Below you'll find the c-axis phonon-limited electron mobility at 300 K, Poisson's ratio, effective hole mass and c-axis phonon-limited hole mobility at 300 K of 6 crystals of space group R3m that contain sulfur. Everything was calculated in Quantum ESPRESSO 7.5 at the PBEsol level. For the mobility, the bands were fitted to HSE06 in VASP, and the electron–phonon couplings come from a GGA in Quantum ESPRESSO.

| crystal | c-axis phonon-limited electron mobility at 300 K (cm²/(V s)) | Poisson's ratio | hole mass (mₑ) | c-axis phonon-limited hole mobility at 300 K (cm²/(V s)) |
|---|---|---|---|---|
| BeCdSeS | 472 | 0.318 | 0.379 | 39 |
| ZnCdSeS | 562 | 0.345 | 0.236 | 32 |
| CdZnS2 | 431 | 0.345 | 0.330 | 20 |
| BeHgS2 | 401 | 0.320 | 0.322 | 19 |
| MgCdSeS | 288 | 0.364 | 0.389 | 15 |
| MgCdS2 | 261 | 0.365 | 0.444 | 6 |

Effective hole mass and c-axis phonon-limited electron mobility at 300 K mostly pull in opposite directions in this table. One exception is BeCdSeS against BeHgS2: BeCdSeS has the larger effective hole mass (0.379 mₑ versus 0.322 mₑ), but its c-axis phonon-limited electron mobility at 300 K is higher, 472 cm²/(V s) versus 401 cm²/(V s). Of all the crystals listed, MgCdS2 comes out with the largest effective hole mass, 0.444 mₑ, while ZnCdSeS has the smallest, 0.236 mₑ.